Calculations with PBEsol in the unnamed code were carried out for 18 crystals that contain silver. The table gives the resulting Drude plasma energy, electron mean free path at 300 K and bulk modulus.

```
crystal,structure,Drude plasma energy (eV),electron mean free path at 300 K (nm),bulk modulus (GPa)
In2Ni3Ag,P-6m2,4.1,11.46,122.2
TiAgIr2,P4/mmm,4.3,4.62,252.9
TiGa2Ag,P4/mmm,4.6,10.62,120.6
NbAlCuAg,P4mm,4.9,14.54,150.2
CuAgIrRu,P4mm,5.0,13.50,214.8
SrGa2Ag3,P6/mmm,5.3,5.78,71.1
In3NiAg,P3m1,5.3,15.90,86.5
Al3NiAg,P3m1,5.5,25.71,120.9
Al3CuAg,P3m1,6.0,12.01,101.2
Al2CuAg,Pmm2,6.1,17.03,113.8
AgPt3,Cu3Au type,6.6,12.05,240.3
Al2CuAg,P3m1,6.8,12.95,107.9
GaAg2Au,P-6m2,7.1,19.40,121.3
Ag3Pt,Cu3Au type,7.1,38.24,153.2
AgIr2W,P4/mmm,7.1,4.83,251.5
AgAu,P4/mmm,8.4,42.09,147.5
InCuAg2,I-4m2,8.7,16.11,112.6
InCuAg,half-Heusler,8.8,16.62,87.4
```

In this table, the bulk modulus shows no clear dependence on the Drude plasma energy. The 3 crystals that contain iridium have a mean bulk modulus of 239.7 GPa, compared with 123.8 GPa for the remaining ones. The bulk modulus ranges from 71.1 GPa for SrGa2Ag3 to 252.9 GPa for TiAgIr2.